# Change in volume per atom and distance to the site's neighbours computed for point defects in crystals that contain carbon

Calculations with PET-OMat-S in UPET yielded the change in volume per atom and distance to the site's neighbours of 11 point defects in crystals that contain carbon, which are listed below.

```
crystal,crystal structure,defect,change in volume (%),mean distance to neighbours (Å)
SiC,R3m,12.5% Cu,1.27,1.996
LiC,Immm,"Ga-doped, cell of 32 atoms",4.73,1.792
Ti2CN,Cmmm,12.5% Sn,4.11,2.196
Al2CS,R3m,"As-doped, −2% biaxial strain in the (0001) plane, cell of 28 atoms",1.81,2.357
Sc2BC2,I4/mmm,"Ti-doped, cell of 25 atoms",-2.06,2.235
Ti2AlC,P6_3/mmc,"V-doped, cell of 32 atoms",-0.87,2.044
NbSiC2,P3m1,8.33% Ga,0.96,2.093
ScTiC2,R-3m,25% Hf,-0.25,2.293
Ti5Al2C3,R-3m,25% Pb,2.71,3.078
Si6GeC5,Cm,"As-doped, cell of 36 atoms",4.38,1.982
NbVCN,P3m1,25% Pb,5.15,2.375
```

The largest change in volume per atom in the table is that of NbVCN with 25% Pb, at 5.15 %, whereas Ti-doped Sc2BC2, at -2.06 %, has the smallest. A comparison of the change in volume per atom with the distance to the site's neighbours reveals no clear trend for the crystals listed.